## Calculated band gaps for crystals that contain oxygen

We start from a table of 15 crystals that contain oxygen. The columns give the band gaps, which were obtained from LDA calculations run in Quantum ESPRESSO. Before these calculations, the crystal structures had been relaxed with PBEsol. The mean atomic mass needs no calculation of the electronic structure. The formula is enough to give it.

| crystal | mean atomic mass (u) | band gap (eV) |
|---|---|---|
| SnSiO4 (P6_3mc) | 35 | 2.9 |
| RbYTeO (Pmm2) | 79 | 0.0 |
| LiTaO3 (R3c) | 47 | 3.7 |
| Y2TeO2 (I4/mmm) | 67 | 1.0 |
| CaTi2GeO6 (Fm-3m) | 30 | 1.9 |
| LaAlO3 (R-3c) | 43 | 4.0 |
| GaCuO2 (P6_3/mmc) | 41 | 1.0 |
| BaSrSn2O4 (P2_1) | 66 | 1.6 |
| RbScHf2O6 (P4/mmm) | 58 | 1.5 |
| TiWO5 (I4mm) | 45 | 0.7 |
| CsSbO2 (C2/c) | 72 | 2.3 |
| HfO2 (Pca2_1) | 70 | 4.3 |
| TiCd2SnO6 (R3) | 49 | 2.1 |
| Ag2H2SeO (Pm) | 52 | 0.0 |
| Hf2SiGeO8 (P3m1) | 49 | 3.7 |

Plotting mean atomic mass against band gap for this table would show a scatter without a clear trend. Splitting the table helps here. The 3 crystals that contain hafnium average 3.2 eV in band gap, while the rest average 1.8 eV.